This table covers 6 crystals of three elements. Its columns give the mean nearest-neighbour distance and density. The numbers come from LDA calculations run in SIESTA 5.4.2. The mean atomic mass was not computed by the program. It is simply worked out from the formula.

| crystal | structure | mean nearest-neighbour distance (Å) | mean atomic mass (u) | density (g/cm³) |
|---|---|---|---|---|
| MnNiO3 | R-3 | 1.853 | 32.33 | 6.176 |
| GaSbN2 | P3m1 | 2.015 | 54.87 | 6.000 |
| Ga4As3N | P-43m | 2.191 | 64.71 | 5.614 |
| SnSeS | P6_3mc | 2.645 | 76.58 | 5.420 |
| Hf2Se3S | P3m1 | 2.597 | 104.33 | 7.660 |
| TaW3Mo2 | Cm | 2.714 | 154.06 | 16.422 |

The mean nearest-neighbour distance is largest for TaW3Mo2. Its value is 2.714 Å. The mean nearest-neighbour distance is smallest for MnNiO3. Its value is 1.853 Å. Now compare the mean nearest-neighbour distance with the mean atomic mass. Crystals with a larger mean nearest-neighbour distance mostly have a higher mean atomic mass as well. This is a tendency, not a strict rule. Take SnSeS and Hf2Se3S as a counterexample. Their mean nearest-neighbour distance values are 2.645 Å and 2.597 Å. Their mean atomic mass values are 76.58 u and 104.33 u. So SnSeS has the larger mean nearest-neighbour distance, but its mean atomic mass is lower.